**Crystals of space group I4/mmm: band gaps**

Calculations with SIESTA 5.4.2 at the RPBE level have now been completed for 9 crystals of space group I4/mmm, and the table gives their band gaps. The crystal structures used here had been relaxed beforehand with r2SCAN. Mean atomic masses were taken from the formulas, not from the calculations.

```
crystal   band gap (eV)  mean atomic mass (u)
NaCuO              1.36                    34
TaNb2N3            0.00                    68
Al2Ru              0.00                    52
KCuO               1.33                    40
TaNb2C3            0.00                    67
RbCuO              1.21                    55
TaNb2P3            0.00                    77
CsCuO              1.24                    71
Sr3Ti2O7           1.94                    39
```

- With some exceptions, the crystals whose mean atomic mass is higher show a smaller band gap.
- Against this trend, CsCuO has a higher mean atomic mass than Al2Ru (71 u and 52 u), but its band gap of 1.24 eV is larger than the 0.00 eV of Al2Ru.
- Taking the 5 crystals that contain oxygen separately, their mean band gap is 1.42 eV, and that of the others 0.00 eV.
- In the series NaCuO 1.36 eV, KCuO 1.33 eV, RbCuO 1.21 eV, CsCuO 1.24 eV, where one element moves down its group, the band gap neither rises nor falls all the way.

As is usual for RPBE, the band gaps here are likely smaller than measured ones.